The density and volume per atom below were calculated for 12 crystals that contain iridium with PBEsol, using VASP 6.6.1. Unlike the other columns, the mean atomic mass is taken from the formula.

| crystal | density (g/cm³) | volume per atom (Å³) | mean atomic mass (u) |
|---|---|---|---|
| IrRu (R-3m) | 17.8 | 13.70 | 146.6 |
| CsIr2As2 (I4/mmm) | 9.5 | 23.38 | 133.4 |
| Cd3Ir (Cu3Au type) | 12.7 | 17.35 | 132.4 |
| ZnIr (WC type) | 15.6 | 13.72 | 128.8 |
| NiPdIrWMo (Cm) | 14.9 | 14.18 | 127.4 |
| Ir2Ru5 (P1) | 14.3 | 14.80 | 127.1 |
| GaIr3Si2 (P6/mmm) | 12.3 | 15.80 | 117.1 |
| AuIrO2 (R-3m) | 13.4 | 13.00 | 105.3 |
| IrO (CsCl type) | 16.2 | 10.67 | 104.1 |
| IrB (WC type) | 15.8 | 10.69 | 101.5 |
| Ba2IrO4 (I4/mmm) | 8.3 | 15.23 | 75.8 |
| IrO2 (Pa-3) | 12.8 | 9.66 | 74.7 |

Crystals with a larger volume per atom mostly have a lower density. IrRu goes against this: its volume per atom is larger than that of IrO2 (13.70 Å³ against 9.66 Å³), yet its density is higher (17.8 g/cm³ against 12.8 g/cm³). IrRu has the larger volume per atom, yet it is denser than IrO2. Its atoms average 146.6 u, against 74.7 u for IrO2, and that difference in mass decides the density. Likewise, Cd3Ir has a larger volume per atom than Ba2IrO4 (17.35 Å³ against 15.23 Å³), yet its density is higher, at 12.7 g/cm³ against 8.3 g/cm³. Heavier atoms on average (132.4 u for Cd3Ir, 75.8 u for Ba2IrO4) explain why Cd3Ir is denser than Ba2IrO4 even though each of its atoms takes up more room. The volume per atom ranges from 9.66 Å³ for IrO2 to 23.38 Å³ for CsIr2As2. The volume per atom averages 12.14 Å³ among the 4 crystals that contain oxygen and 15.45 Å³ among the rest.